Crystals of space group Cm: calculated formation energies

The table lists the formation energies of 7 crystals of space group Cm, calculated with PBE in Quantum ESPRESSO. The mean atomic mass requires no calculation beyond the formula itself.

| crystal | mean atomic mass (u) | formation energy (eV/atom) |
|---|---|---|
| ZnCdPb4O6 | 92 | -1.0266 |
| AlGa4Sb2As2P | 73 | -0.2797 |
| AlGa5Sb3P3 | 69 | -0.2633 |
| Ga6SbAsP4 | 62 | -0.3258 |
| CdSnO3 | 56 | -1.3589 |
| LuY3O6 | 54 | -3.5223 |
| Al2Ga2SiO8 | 27 | -2.4244 |

The highest formation energy in the table belongs to AlGa5Sb3P3 (-0.2633 eV/atom), the lowest to LuY3O6 (-3.5223 eV/atom). As a tendency, the formation energy grows with the mean atomic mass across these crystals. Against this tendency, ZnCdPb4O6 combines a higher mean atomic mass than AlGa5Sb3P3 (92 u against 69 u) with a formation energy that is lower (-1.0266 eV/atom against -0.2633 eV/atom). The 4 crystals that contain oxygen have a mean formation energy of -2.0831 eV/atom, the others a mean of -0.2896 eV/atom.

Some of these crystals exist only on paper, and calculations of this kind do not establish whether all of them can be made.